For this table we calculated the volume per atom, maximum zone-centre phonon frequency without LO shift and minimum optical phonon frequency of 17 crystals that contain aluminium, using PET-OMat-S as implemented in UPET. The mean atomic mass is not a calculated result. It follows directly from the formula.

```json
[
  {"crystal": "Sc5Al3N8", "structure": "Pm", "volume per atom (Å³)": 10.406, "max. phonon at Γ, no LO shift (cm⁻¹)": 708, "mean atomic mass (u)": 26.11, "min. optical phonon at Γ (cm⁻¹)": 146.1},
  {"crystal": "AlAsO4", "structure": "P-42_1m", "volume per atom (Å³)": 9.395, "max. phonon at Γ, no LO shift (cm⁻¹)": 769, "mean atomic mass (u)": 27.65, "min. optical phonon at Γ (cm⁻¹)": -26.0},
  {"crystal": "VMnAl2B2", "structure": "Amm2", "volume per atom (Å³)": 10.570, "max. phonon at Γ, no LO shift (cm⁻¹)": 891, "mean atomic mass (u)": 30.24, "min. optical phonon at Γ (cm⁻¹)": 217.9},
  {"crystal": "AlGaInN3", "structure": "P4mm", "volume per atom (Å³)": 11.252, "max. phonon at Γ, no LO shift (cm⁻¹)": 733, "mean atomic mass (u)": 42.26, "min. optical phonon at Γ (cm⁻¹)": 66.7},
  {"crystal": "AlGa4P3N2", "structure": "R3m", "volume per atom (Å³)": 16.784, "max. phonon at Γ, no LO shift (cm⁻¹)": 597, "mean atomic mass (u)": 42.68, "min. optical phonon at Γ (cm⁻¹)": 58.3},
  {"crystal": "Al3Ag", "structure": "P4/mmm", "volume per atom (Å³)": 16.710, "max. phonon at Γ, no LO shift (cm⁻¹)": 294, "mean atomic mass (u)": 47.20, "min. optical phonon at Γ (cm⁻¹)": 68.5},
  {"crystal": "Al4Ni3Pt", "structure": "Pm", "volume per atom (Å³)": 12.987, "max. phonon at Γ, no LO shift (cm⁻¹)": 376, "mean atomic mass (u)": 59.89, "min. optical phonon at Γ (cm⁻¹)": 101.6},
  {"crystal": "Ti2AlSn", "structure": "P6_3/mmc", "volume per atom (Å³)": 18.686, "max. phonon at Γ, no LO shift (cm⁻¹)": 323, "mean atomic mass (u)": 60.36, "min. optical phonon at Γ (cm⁻¹)": 34.8},
  {"crystal": "NbAl2Ru", "structure": "I-4m2", "volume per atom (Å³)": 15.373, "max. phonon at Γ, no LO shift (cm⁻¹)": 348, "mean atomic mass (u)": 61.98, "min. optical phonon at Γ (cm⁻¹)": 125.1},
  {"crystal": "AlRuBi2O6", "structure": "Fm-3m", "volume per atom (Å³)": 11.690, "max. phonon at Γ, no LO shift (cm⁻¹)": 745, "mean atomic mass (u)": 64.20, "min. optical phonon at Γ (cm⁻¹)": -255.5},
  {"crystal": "Al3NiAg3", "structure": "Cm", "volume per atom (Å³)": 15.513, "max. phonon at Γ, no LO shift (cm⁻¹)": 326, "mean atomic mass (u)": 66.18, "min. optical phonon at Γ (cm⁻¹)": 68.4},
  {"crystal": "Al3CoCuPt", "structure": "P4mm", "volume per atom (Å³)": 13.224, "max. phonon at Γ, no LO shift (cm⁻¹)": 361, "mean atomic mass (u)": 66.42, "min. optical phonon at Γ (cm⁻¹)": 79.8},
  {"crystal": "Al3Cu2Pt", "structure": "Fmm2", "volume per atom (Å³)": 14.383, "max. phonon at Γ, no LO shift (cm⁻¹)": 370, "mean atomic mass (u)": 67.19, "min. optical phonon at Γ (cm⁻¹)": 53.0},
  {"crystal": "Al3CdPd2", "structure": "Fmm2", "volume per atom (Å³)": 17.419, "max. phonon at Γ, no LO shift (cm⁻¹)": 312, "mean atomic mass (u)": 67.70, "min. optical phonon at Γ (cm⁻¹)": 76.5},
  {"crystal": "AlRu2Mo", "structure": "Heusler", "volume per atom (Å³)": 14.249, "max. phonon at Γ, no LO shift (cm⁻¹)": 300, "mean atomic mass (u)": 81.27, "min. optical phonon at Γ (cm⁻¹)": 172.3},
  {"crystal": "TiAlIrRu", "structure": "P4mm", "volume per atom (Å³)": 14.220, "max. phonon at Γ, no LO shift (cm⁻¹)": 397, "mean atomic mass (u)": 92.03, "min. optical phonon at Γ (cm⁻¹)": 138.1},
  {"crystal": "AlGaInSb3", "structure": "Pmm2", "volume per atom (Å³)": 32.173, "max. phonon at Γ, no LO shift (cm⁻¹)": 317, "mean atomic mass (u)": 96.13, "min. optical phonon at Γ (cm⁻¹)": 33.1}
]
```

The highest maximum zone-centre phonon frequency without LO shift in this set belongs to VMnAl2B2 (891 cm⁻¹). The lowest belongs to Al3Ag (294 cm⁻¹). There is a general trend in the table for the volume per atom to be smaller where the maximum zone-centre phonon frequency without LO shift is higher. An example that goes the other way: the maximum zone-centre phonon frequency without LO shift of AlGa4P3N2 (597 cm⁻¹) is higher than that of AlRu2Mo (300 cm⁻¹), and still AlGa4P3N2 has a larger volume per atom, 16.784 Å³ compared with 14.249 Å³. If you split the table, the 3 crystals that contain nitrogen come to a mean maximum zone-centre phonon frequency without LO shift of 679 cm⁻¹, compared with 438 cm⁻¹ for the rest. For Al3CdPd2 and AlGaInSb3 the maximum zone-centre phonon frequency without LO shift is almost the same (312 cm⁻¹ versus 317 cm⁻¹), yet the volume per atom of Al3CdPd2 is 17.419 Å³ and that of AlGaInSb3 is 32.173 Å³.

In the phonon table below, a negative frequency stands for an imaginary one. An imaginary frequency means the structure is not stable in this form.